Calculated maximum atomic spin moment, outward shift of the neighbours and maximum shift of a host atom for yttrium vacancies

The table below lists the maximum atomic spin moment, outward shift of the neighbours and maximum shift of a host atom of 11 yttrium vacancies. All values were calculated with PBEsol in the unnamed plane-wave code.

| crystal | crystal structure | defect | max. spin moment of an atom (μB) | mean outward shift of neighbours (Å) | max. shift of a host atom (Å) |
|---|---|---|---|---|---|
| SmY | P-6m2 | Y vacancy (site 1 of 2), cell of 31 atoms | 6.04 | 0.0 | 0.07 |
| Y2Mn2O7 | Fd-3m | Y vacancy, cell of 43 atoms | 2.41 | -0.1 | 0.25 |
| YMnCo | Imma | Y vacancy, cell of 35 atoms | 2.40 | 0.0 | 0.71 |
| YNbO4 | C2/c | Y vacancy, cell of 23 atoms | 0.53 | 0.2 | 0.30 |
| Y2TaNbO8 | C2 | Y vacancy (site 2 of 2), cell of 23 atoms | 0.52 | 0.2 | 0.28 |
| LaLuY2O6 | Pm | Y vacancy (4-fold site), cell of 29 atoms | 0.48 | 0.4 | 1.14 |
| YAlO3 | Imma | Y vacancy, cell of 39 atoms | 0.44 | 0.2 | 0.17 |
| Y2Sc4O9 | R3 | Y vacancy (7-fold site), cell of 59 atoms | 0.42 | 0.2 | 0.65 |
| LaY3O6 | P3m1 | Y vacancy (site 2 of 3), cell of 29 atoms | 0.36 | 0.2 | 0.65 |
| Y2ScAlO6 | R3 | Y vacancy (site 2 of 2), cell of 39 atoms | 0.31 | 0.3 | 0.43 |
| Y2Zr2O7 | Fd-3m | Y vacancy, cell of 43 atoms | 0.18 | 0.2 | 0.35 |

Of the crystals listed, the Y vacancy in SmY has the largest maximum atomic spin moment, at 6.04 μB, and the Y vacancy in Y2Zr2O7 has the smallest maximum atomic spin moment, at 0.18 μB. The maximum atomic spin moment and the outward shift of the neighbours tend to run in opposite directions here. Where the maximum atomic spin moment is larger, the outward shift of the neighbours is mostly smaller. Compare the Y vacancy in LaLuY2O6 with the Y vacancy in Y2Zr2O7: the maximum atomic spin moment of the Y vacancy in LaLuY2O6 is larger (0.48 μB against 0.18 μB), while its outward shift of the neighbours is larger (0.4 Å against 0.2 Å). This runs against the tendency.